# Table of change in volume per atom and substitution energy for point defects in crystals that contain oxygen

For 12 point defects in crystals that contain oxygen, the change in volume per atom and substitution energy were calculated with SevenNet-l3i5, using SevenNet 0.13.0, and are given below.

| crystal | crystal structure | defect | change in volume (%) | substitution energy (eV) |
|---|---|---|---|---|
| Cu2O | Pn-3m | Cl-doped, cell of 24 atoms | 5.08 | 1.4 |
| YGaO3 | P6_3cm | Se-doped, cell of 30 atoms | 4.98 | 4.0 |
| MgO | I4/mmm | P-doped, −1.2% biaxial strain in the (001) plane, cell of 32 atoms | 3.28 | 7.9 |
| Ga2O3 | Ia-3 | H-doped, cell of 40 atoms | 1.23 | 4.2 |
| SrTiO3 | I4/mcm | C-doped, cell of 40 atoms | 1.21 | 7.6 |
| AlInO3 | P6_3/mmc | N-doped, cell of 30 atoms | 0.84 | 4.7 |
| Sr2HfTiO6 | I4/m | K-doped, cell of 30 atoms | 0.80 | 4.0 |
| TaNbO5 | P2/m | N-doped, cell of 28 atoms | 0.53 | 4.2 |
| GeO2 | P3_121 | N-doped, cell of 27 atoms | 0.52 | 4.6 |
| Na2Zn2O3 | P4_32_12 | N-doped, cell of 28 atoms | 0.52 | 4.4 |
| Zr4Pd2O | Fd-3m | C-doped, cell of 28 atoms | 0.51 | 3.9 |
| YAuO2 | P6_3/mmc | H-doped, −1.5% biaxial strain in the (0001) plane, cell of 32 atoms | −1.19 | 3.8 |

The substitution energy and the change in volume per atom appeared unrelated across the table. Of the crystals in the table, Cl-doped Cu2O had the largest change in volume per atom, at 5.08 %, and H-doped YAuO2 the smallest, at −1.19 %.